**Computed values of mean nearest-neighbour distance, maximum zone-centre phonon frequency without LO shift and Young's modulus for crystals of four elements**

I used UPET with PET-OMAD-S+D3(BJ) to calculate the mean nearest-neighbour distance, maximum zone-centre phonon frequency without LO shift and Young's modulus of 13 crystals of four elements. The table collects the results.

```
crystal             mean nearest-neighbour distance (Å)  max. phonon at Γ, no LO shift (cm⁻¹)  Young's modulus (GPa)
AlGaInN3 (P2_1)                                    1.93                                704.86                  222.2
YAl2In2N5 (Cm)                                     1.97                                704.74                  139.2
Y2ScAlN4 (Cm)                                      2.14                                646.68                  293.6
YSc2AlN4 (Cmmm)                                    2.17                                659.93                  337.5
YScAlN3 (P3m1)                                     2.19                                690.02                  322.0
ZrTiN2Cl2 (P2/m)                                   2.20                                728.70                   71.9
Zn2BeSeS2 (I-4m2)                                  2.23                                559.03                   96.4
MgZn2SeS2 (I-4m2)                                  2.35                                376.12                   66.3
AlGaInP3 (Cm)                                      2.37                                434.17                   96.6
Al5SbAs2P2 (I-4m2)                                 2.42                                441.55                   90.8
In3SbAsP (Imm2)                                    2.61                                301.71                   58.2
Sb2TeSeS (R3m)                                     2.79                                235.63                   55.1
Rb2LuAgI6 (Fm-3m)                                  3.12                                146.75                   15.5
```

In most pairs of crystals, the one with the larger mean nearest-neighbour distance has the lower Young's modulus. I note YSc2AlN4 and AlGaInN3 as one departure from the rule. The mean nearest-neighbour distance of YSc2AlN4 (2.17 Å) is larger than that of AlGaInN3 (1.93 Å), and still its Young's modulus, 337.5 GPa, is higher than 222.2 GPa.

The same break occurs between YScAlN3 and YAl2In2N5, too. In my data YScAlN3 has a mean nearest-neighbour distance of 2.19 Å and YAl2In2N5 one of 1.97 Å, so the mean nearest-neighbour distance of YScAlN3 is larger. Even so, the Young's modulus of YScAlN3 comes out at 322.0 GPa, which is higher than the 139.2 GPa of YAl2In2N5. A similar mean nearest-neighbour distance does not mean a similar Young's modulus here: YScAlN3 (2.19 Å) and Zn2BeSeS2 (2.23 Å) have a Young's modulus of 322.0 GPa and 96.4 GPa. Averaged over the 3 crystals that contain scandium, the Young's modulus is 317.7 GPa. For the rest it is 91.2 GPa.